Crystals that contain titanium and their calculated band gaps

We take 10 crystals that contain titanium and compare their band gaps, calculated with DD-PBE0 using VASP. Before these calculations, the structures had been relaxed with r2SCAN. The mean atomic mass is not a calculated result. It follows directly from the formula.

```
crystal            band gap (eV)  mean atomic mass (u)
TiO2 (I4_1/amd)            3.581                    27
TiGeO4 (Cmmm)              2.800                    31
Mg2TiSnO6 (R3)             5.625                    31
MgTiZnSnO6 (R3)            5.081                    35
Ca3HfTiO7 (I4mm)           3.571                    38
TiZn2SnO6 (R3)             4.666                    39
Ba2ZrTiO6 (Fm-3m)          4.095                    51
HfTiN2O (I4mm)             1.959                    54
Ba2HfTiO6 (Fm-3m)          4.212                    60
Ba2TiPbO6 (Fm-3m)          3.078                    63
```

Looking at band gap, the range runs from 1.959 eV for HfTiN2O up to 5.625 eV for Mg2TiSnO6. In this table, mean atomic mass and band gap show no clear relation. Split the table: the 3 crystals that contain tin average 5.124 eV in band gap, the remaining ones 3.328 eV.